Below are the band gap, density and transverse speed of sound of 9 crystals that contain aluminium. All values were calculated with PBE+D4 in VASP.

| crystal | structure | band gap (eV) | density (g/cm³) | transverse speed of sound (km/s) |
|---|---|---|---|---|
| AlP | zinc blende | 1.57 | 2.378 | 4.47 |
| Al3InP4 | P-43m | 1.75 | 3.100 | 3.69 |
| AlAs | wurtzite | 1.74 | 3.716 | 3.23 |
| AlInP2 | P-4m2 | 1.61 | 3.730 | 3.21 |
| Al5AuS8 | F-43m | 1.16 | 3.852 | 3.05 |
| AlIn3P4 | P-43m | 1.28 | 4.275 | 2.83 |
| AlSb | zinc blende | 1.21 | 4.239 | 2.63 |
| GaAlSb2 | P-4m2 | 0.46 | 4.895 | 2.48 |
| InAlSb2 | P-4m2 | 0.53 | 5.025 | 2.20 |

Where the density was higher, the transverse speed of sound was usually lower. AlIn3P4 and AlSb went against this. AlIn3P4 had the higher density, 4.275 g/cm³ against 4.239 g/cm³, but its transverse speed of sound, 2.83 km/s, was higher than the 2.63 km/s of AlSb. For transverse speed of sound, the extremes were AlP at 4.47 km/s and InAlSb2 at 2.20 km/s.